We tabulate the volume per atom, formation energy, density and band gap for 9 crystals that contain tin. Every entry was calculated. The method is HSE06, and the program is VASP.

```
crystal	volume per atom (Å³)	formation energy (eV/atom)	density (g/cm³)	band gap (eV)
Ba2TiSnO6 (Fm-3m)	13.28	-2.795	6.72	4.565
ZrSnO4 (Pmm2)	12.45	-2.648	6.09	3.917
BaSrSnO4 (Cmc2_1)	15.63	-2.451	6.19	4.444
Cu2ZnSnSe4 (I-4)	23.45	-0.533	5.55	0.901
CdAg2SnS4 (Pmn2_1)	24.84	-0.443	4.80	1.492
Zn4Si3SnP8 (C2)	19.93	-0.334	3.71	2.020
Sn2TeS3 (R-3m)	26.11	-0.309	4.89	0.807
ZnSnSb2 (I-42d)	31.54	-0.122	5.63	0.502
Sn3N4 (P6_3/m)	16.52	0.274	5.92	1.490
```

The density ranges from 3.71 g/cm³ to 6.72 g/cm³. The low end is Zn4Si3SnP8. The high end is Ba2TiSnO6. The density mostly falls as the volume per atom grows. A few crystals may break this pattern.

ZnSnSb2 and Zn4Si3SnP8 go against this tendency. ZnSnSb2 has the larger volume per atom, 31.54 Å³ against 19.93 Å³. Yet its density is higher, 5.63 g/cm³ against 3.71 g/cm³. The larger volume per atom of ZnSnSb2 would lower its density. The heavier atoms of ZnSnSb2 raise it more. Their mean mass is 107 u, compared with 45 u for Zn4Si3SnP8. Since density is mean atomic mass over volume per atom, ZnSnSb2 ends up denser than Zn4Si3SnP8. Consider the 3 crystals that contain oxygen. On average their density is 6.33 g/cm³. The other crystals average 5.08 g/cm³.